Here we turn to 10 crystals that contain ruthenium. Their elastic constant C33 and Young's modulus, as calculated with PET-OMAD-S in UPET, are listed in the table that follows.

```
crystal,C33 (GPa),Young's modulus (GPa)
ZrHfRu2Sb2 (R3m),167,73
CaRu4Sn6 (I-42m),199,161
Al3Ru2 (I4/mmm),262,246
CuRuMo2 (P4mm),378,148
NbAl2Ru3 (P4/mmm),385,293
Ru3O (P-31c),405,326
TiRu5W4 (P4/mmm),419,303
NiRu2Mo (P-6m2),479,283
Zr3Hf3RuN7 (I4mm),521,359
TaV2RuCN3 (P3m1),720,456
```

We can see a general tendency here: where the Young's modulus is higher, the elastic constant C33 is mostly higher as well. Ru3O is one case that doesn't fit. Its Young's modulus of 326 GPa is higher than the 283 GPa of NiRu2Mo. Its elastic constant C33 of 405 GPa is lower than the 479 GPa of NiRu2Mo. The elastic constant C33 ranges from 167 GPa for ZrHfRu2Sb2 up to 720 GPa for TaV2RuCN3. We should keep in mind that such calculations say nothing about whether every one of these crystals can be made. Some of them are known only on paper.